Using VASP at the r2SCAN level, we calculated the density of states near the Fermi level and defect formation energy of 15 point defects in crystals that contain tungsten. The results are tabulated below.

| crystal | crystal structure | defect | DOS within 0.4 eV of the Fermi level (states/eV per atom) | defect formation energy (eV) |
|---|---|---|---|---|
| VWN2 | Imm2 | W vacancy, cell of 31 atoms | 0.28 | -0.257 |
| Ti5Ru4W | P4/mmm | Ti-on-W antisite, cell of 40 atoms | 0.47 | -0.165 |
| WMoC | I-4m2 | H interstitial, cell of 31 atoms | 0.38 | 0.099 |
| W2MoSi4Ge2 | Fmm2 | Ge-on-Si antisite (next to 4 Ge, 1 Mo, 1 Si and 4 W), cell of 27 atoms | 0.13 | 0.644 |
| Pt2W | Immm | W vacancy, cell of 26 atoms | 0.55 | 1.275 |
| TiWSi3C5 | P3m1 | C vacancy (next to 3 Si and 1 W), cell of 39 atoms | 0.26 | 1.803 |
| W3MoSi7Ge | Pm | Si vacancy (site 2 of 7), cell of 23 atoms | 0.35 | 2.711 |
| Zr2W2C3 | R3m | W vacancy (site 1 of 2), cell of 27 atoms | 0.32 | 3.312 |
| Ta4WMo5 | P4/mmm | Mo vacancy (site 1 of 3), cell of 39 atoms | 0.64 | 3.500 |
| Ta2W2Si5Ge3 | Pm | Ta vacancy (next to 3 Ge and 7 Si), cell of 23 atoms | 0.30 | 3.603 |
| ZrWC | P3m1 | W vacancy, cell of 26 atoms | 0.46 | 3.751 |
| SrW4O12 | Im-3m | O interstitial, cell of 35 atoms | 0.37 | 4.449 |
| WP2 | C2/m | P interstitial, cell of 37 atoms | 0.29 | 5.141 |
| TaWMo2C4 | P3m1 | Mo vacancy (site 2 of 2), cell of 31 atoms | 0.31 | 5.731 |
| TaWMoP3 | P3m1 | Ta interstitial, cell of 25 atoms | 0.43 | 6.918 |

No clear trend links the density of states near the Fermi level to the defect formation energy across this set.

The energies below are for neutral defects, taking the pure elements as the source and sink of the exchanged atoms.